Listed are 7 crystals of space group Pmn2_1 that contain silicon with their density, lattice parameter c, lattice parameter b and electron mean free path at 300 K, as calculated in the unnamed plane-wave code with r2SCAN. Whether every crystal listed here can actually be made was not established by these calculations. Some are known only as calculated structures.

| crystal | density (g/cm³) | c (Å) | b (Å) | electron mean free path at 300 K (nm) |
|---|---|---|---|---|
| TiNiSi2 | 5.3 | 4.96 | 5.4906 | 6 |
| NiPtSiGe | 10.3 | 5.92 | 5.4551 | 9 |
| TiPtSiGe | 8.9 | 6.30 | 5.6072 | 5 |
| NiPtSi2 | 9.5 | 5.81 | 5.3608 | 10 |
| PdPtSiGe | 10.7 | 6.09 | 5.7385 | 8 |
| NiPdSi2 | 6.8 | 5.88 | 5.3830 | 10 |
| CoPtSiGe | 10.5 | 6.01 | 5.3333 | 10 |

On the whole, a larger lattice parameter b went with a shorter electron mean free path at 300 K in this table. Against this tendency, PdPtSiGe had a larger lattice parameter b than TiNiSi2 (5.7385 Å and 5.4906 Å) but a longer electron mean free path at 300 K (8 nm and 6 nm).